The table below lists the transverse speed of sound, density and volume per atom of 10 crystals that contain iron, all of which were calculated with SevenNet-0 in SevenNet 0.13.0.

```json
[
  {"crystal": "Fe3Pt", "structure": "Cu3Au type", "transverse speed of sound (km/s)": 1.60, "density (g/cm³)": 11.51, "volume per atom (Å³)": 13.1},
  {"crystal": "Fe2Co5Cu3", "structure": "P3m1", "transverse speed of sound (km/s)": 2.15, "density (g/cm³)": 8.80, "volume per atom (Å³)": 11.3},
  {"crystal": "Fe2Ru", "structure": "Fmmm", "transverse speed of sound (km/s)": 2.28, "density (g/cm³)": 9.78, "volume per atom (Å³)": 12.0},
  {"crystal": "MnFeNiPt", "structure": "P2/m", "transverse speed of sound (km/s)": 2.29, "density (g/cm³)": 12.52, "volume per atom (Å³)": 12.1},
  {"crystal": "MnFeCo3Ni3", "structure": "P-4m2", "transverse speed of sound (km/s)": 2.33, "density (g/cm³)": 8.79, "volume per atom (Å³)": 11.0},
  {"crystal": "Fe2Ni9Pt", "structure": "Cmmm", "transverse speed of sound (km/s)": 2.39, "density (g/cm³)": 10.19, "volume per atom (Å³)": 11.3},
  {"crystal": "MnFe2Ni5", "structure": "Pmmm", "transverse speed of sound (km/s)": 2.44, "density (g/cm³)": 8.52, "volume per atom (Å³)": 11.2},
  {"crystal": "FeTeO4F", "structure": "C2/c", "transverse speed of sound (km/s)": 2.45, "density (g/cm³)": 4.25, "volume per atom (Å³)": 14.9},
  {"crystal": "Cr3FeCo2O8", "structure": "R-3m", "transverse speed of sound (km/s)": 3.00, "density (g/cm³)": 4.95, "volume per atom (Å³)": 11.0},
  {"crystal": "FeNi3B4", "structure": "Cm", "transverse speed of sound (km/s)": 3.01, "density (g/cm³)": 7.09, "volume per atom (Å³)": 8.1}
]
```

Within the table, FeNi3B4 has the highest transverse speed of sound, at 3.01 km/s, while Fe3Pt has the lowest, at 1.60 km/s. On the whole, the transverse speed of sound is lower where the density is higher, even if not every pair of crystals follows this pattern.

One pair that departs from this trend is MnFeNiPt and Fe2Co5Cu3. Although the density of MnFeNiPt is higher (12.52 g/cm³ compared with 8.80 g/cm³), its transverse speed of sound of 2.29 km/s is higher than the 2.15 km/s found for Fe2Co5Cu3. A second departure from this tendency appears for FeNi3B4 and FeTeO4F: although FeNi3B4 has the higher density (7.09 g/cm³ against 4.25 g/cm³), its transverse speed of sound of 3.01 km/s is higher than the 2.45 km/s found for FeTeO4F. Averaged over the 3 crystals that contain platinum, the transverse speed of sound comes to 2.09 km/s, compared with 2.52 km/s for the others.